# A look at the net spin moments per atom of crystals of space group P-3m1

I ran r2SCAN calculations in VASP for 11 crystals of space group P-3m1, and the table collects the resulting net spin moments per atom. The atomic positions and cells had been relaxed with PBEsol before I ran these calculations. The mean atomic mass is not a result of the calculations. I read it off the formula.

```
crystal   mean atomic mass (u)  net moment per atom (μB)
Dy2O3                     74.6                     2.000
MnFe5                     55.7                     2.015
LiCrS2                    30.8                     0.750
Fe3Co2Ni                  57.3                     2.220
Fe3Co2Pd                  65.3                     2.185
Fe3Co2Pt                  80.1                     2.225
SrMn2P2                   51.9                     1.010
Fe5Pt                     79.1                     2.380
Ti2CrN3                   31.6                     0.369
CoGe                      65.8                     0.842
FeCoO2                    36.7                     1.750
```

If I sort the table by net spin moment per atom, Fe5Pt comes out on top at 2.380 μB and Ti2CrN3 at the bottom at 0.369 μB. The mean atomic mass and the net spin moment per atom largely move in step: the higher the one, the larger the other, as a rule. The rule does not hold for Dy2O3 compared with Fe3Co2Ni. Its mean atomic mass is higher (74.6 u versus 57.3 u), but its net spin moment per atom is smaller (2.000 μB versus 2.220 μB).